Results for crystals of space group P4_2/mnm: density, lattice parameter c and volume per atom

VASP 6.6.1 was used with rSCAN to calculate the density, lattice parameter c and volume per atom of 6 crystals of space group P4_2/mnm. The table gives the results. The mean atomic mass is not a calculated result. It follows from the formula.

```
crystal,density (g/cm³),mean atomic mass (u),c (Å),volume per atom (Å³)
TaO2,10.043,71.0,2.8623,11.74
TiO2,4.239,26.6,2.9601,10.43
GeO2,6.170,34.9,2.8859,9.39
ZnSe,5.024,72.2,4.0277,23.85
ZnO,5.455,40.7,3.2544,12.39
BeO,2.933,12.5,2.6789,7.08
```

Crystals with a larger volume per atom mostly have a larger lattice parameter c as well. TaO2 is an exception. Its volume per atom is larger than that of TiO2, 11.74 Å³ against 10.43 Å³. Yet its lattice parameter c is smaller, 2.8623 Å against 2.9601 Å.